Work function and mean nearest-neighbour distance of films with (010) faces

Here we compare work function and mean nearest-neighbour distance for 12 films with (010) faces. The values come from calculations with LDA, run in the unnamed code.

| crystal | crystal structure | film | work function (eV) | mean nearest-neighbour distance (Å) |
|---|---|---|---|---|
| CsK4(010) | C2/m | 14.7 Å | 2.442 | 4.374 |
| NiAuSn8(010) | C222 | 11.4 Å | 4.334 | 2.657 |
| Ir5Ru(010) | C2/m | 8.1 Å | 5.307 | 2.581 |
| Ta2AsP(010) | – | 8 Å, As at the surface | 4.936 | 2.493 |
| AlCu(010) | C2/m | 4.0 Å | 4.816 | 2.454 |
| FeCoNi(010) | Imm2 | 8.7 Å | 5.077 | 2.397 |
| NiPdGe2(010) | Pmc2_1 | 11.9 Å | 4.607 | 2.371 |
| NiPtSi2(010) | Pmc2_1 | 5.7 Å | 5.027 | 2.277 |
| Ti6C5N(010) | C2/m | 13.5 Å | 4.285 | 2.078 |
| Ti3Nb3Se2O10(010) | – | 10 Å, Se at the surface | 4.766 | 2.006 |
| Hf2V2SeO7(010) | – | 13 Å, Se at the surface | 5.348 | 1.981 |
| TiNbO4(010) | Cmmm | 10.0 Å | 4.434 | 1.914 |

CsK4(010) has the largest mean nearest-neighbour distance in the table, at 4.374 Å. TiNbO4(010) has the smallest mean nearest-neighbour distance, at 1.914 Å. Work function and mean nearest-neighbour distance do not follow each other in any clear way in this set.